For 9 crystals that contain zinc, I give the minimum direct gaps below. These are calculated values, obtained with PBEsol+D3 as implemented in SIESTA. I used structures that had already been relaxed with PBEsol. The mean atomic mass is not a calculated result. It follows directly from the formula.

```
crystal,structure,minimum direct gap (eV),mean atomic mass (u)
Zn3HgTe2S2,P3m1,0.2,89.51
MgZnTe2,R3m,1.5,86.22
Zn2CdSe2S,P3m1,1.3,72.20
MgZn4S5,I-4,2.6,44.61
ZnGeN2,Pna2_1,2.0,41.51
MgZn5O6,P31m,1.3,37.27
ZnGeO3,R3c,1.6,37.20
Mg3ZnS4,R-3m,2.2,33.32
MgZnO2,R-3m,3.0,30.42
```

Where the mean atomic mass is higher, the minimum direct gap is usually smaller. MgZn4S5 and ZnGeO3 do not fit the tendency. With 44.61 u against 37.20 u, MgZn4S5 has the higher mean atomic mass, while its minimum direct gap of 2.6 eV is larger than the 1.6 eV of ZnGeO3. I find the largest minimum direct gap for MgZnO2 (3.0 eV) and the smallest for Zn3HgTe2S2 (0.2 eV).